The maximum atomic spin moments of 15 crystals that contain tantalum were calculated with r2SCAN+rVV10 in VASP, and the results are collected in the following table. The crystal structures used here had previously been relaxed with PBE. No calculation is needed for the mean atomic mass, which follows from the composition given by the formula.

| crystal | structure | mean atomic mass (u) | max. spin moment of an atom (μB) |
|---|---|---|---|
| TaCrSe4 | Cmmm | 91.5 | 2.97 |
| TaCrN2 | P-6 | 65.2 | 1.95 |
| Ta2NbVO8 | Cmm2 | 52.8 | 2.29 |
| Ba2TaFeO6 | Fm-3m | 60.7 | 4.13 |
| Ba2TaRuO6 | Fm-3m | 65.3 | 0.77 |
| Ta3Fe | Fm-3m | 149.7 | 2.21 |
| TaNbCo2 | P4/mmm | 97.9 | 1.67 |
| TaNb2Co8Mo | P3m1 | 77.8 | 1.77 |
| TaFe | CsCl type | 118.4 | 1.58 |
| TaFe3 | Fm-3m | 87.1 | 2.78 |
| Ta2CrN3 | Immm | 76.0 | 2.93 |
| TaVSe4 | Cmmm | 91.3 | 1.94 |
| TaCo2Cu | P4/mmm | 90.6 | 0.79 |
| Ta3NbCo8 | R3m | 92.3 | 1.48 |
| TaFeSe4 | Cmmm | 92.1 | 2.98 |

No crystal in the table exceeds the maximum atomic spin moment of Ba2TaFeO6 (4.13 μB), and none falls below that of Ba2TaRuO6 (0.77 μB). A comparison of the maximum atomic spin moment and mean atomic mass columns reveals no consistent trend. The 4 crystals that contain cobalt have a mean maximum atomic spin moment of 1.43 μB, compared with 2.41 μB for the others.